# Calculated formation energy and lattice parameter a for crystals of space group P4/nmm that contain germanium

The table lists formation energy and lattice parameter a for 16 crystals of space group P4/nmm that contain germanium, calculated with PET-OMAD-S in UPET. These calculations do not show whether all of these crystals can be made. Some exist only on paper.

| crystal | formation energy (eV/atom) | a (Å) |
|---|---|---|
| Be2CdGe2 | 0.2495 | 3.8728 |
| LiBe2CdGe | 0.2288 | 3.6357 |
| LiBe2GePb | 0.1538 | 3.9003 |
| NaBe2Ge2 | 0.0330 | 3.8694 |
| LiBe2SiGe | 0.0097 | 3.7184 |
| Cu2Ge | 0.0079 | 3.6790 |
| PdWGe | −0.0392 | 3.7797 |
| PdMoGe | −0.1686 | 3.7376 |
| NaAlGe | −0.1908 | 4.1447 |
| TaPdGe | −0.2892 | 3.8446 |
| CaBe2Ge2 | −0.3219 | 3.9831 |
| CaZn2Ge2 | −0.3690 | 4.2079 |
| VPdGe | −0.3757 | 3.6275 |
| HfPdGe | −0.3771 | 3.9812 |
| TiPdGe | −0.5076 | 3.7198 |
| CaGeBN | −0.5631 | 3.7403 |

These entries show no clear dependence of the lattice parameter a on the formation energy. Averaged over the 3 crystals that contain lithium, the formation energy is 0.1308 eV/atom. Over the others it is −0.2240 eV/atom. The formation energy is highest for Be2CdGe2 (0.2495 eV/atom) and lowest for CaGeBN (−0.5631 eV/atom).